### Elastic constant C12, lattice parameter a and longitudinal speed of sound of crystals of the Cu3Au type

8 crystals of the Cu3Au type were calculated with MACE-MPA-0 in MACE 0.3.16. The table gives their elastic constant C12, lattice parameter a and longitudinal speed of sound.

| crystal | C12 (GPa) | a (Å) | longitudinal speed of sound (km/s) |
|---|---|---|---|
| PtRu3 | 232.67 | 3.845 | 6.28 |
| TaRh3 | 203.20 | 3.903 | 5.95 |
| NbPt3 | 186.64 | 3.998 | 4.34 |
| TiRh3 | 169.72 | 3.863 | 6.04 |
| InPt3 | 161.60 | 4.056 | 3.92 |
| TiPd3 | 142.47 | 3.926 | 5.65 |
| ScZr3 | 62.30 | 4.524 | 4.48 |
| MgIn3 | 31.03 | 4.650 | 2.83 |

As a rule, the entries with higher elastic constants C12 show smaller lattice parameters a. Counterexample: TaRh3, elastic constant C12 203.20 GPa, lattice parameter a 3.903 Å, against TiRh3, elastic constant C12 169.72 GPa, lattice parameter a 3.863 Å. The elastic constant C12 is higher for TaRh3, the lattice parameter a larger. Averaged over the 3 crystals that contain platinum, the elastic constant C12 is 193.64 GPa. The remaining entries average 121.74 GPa. The elastic constant C12 ranges from 31.03 GPa for MgIn3 to 232.67 GPa for PtRu3.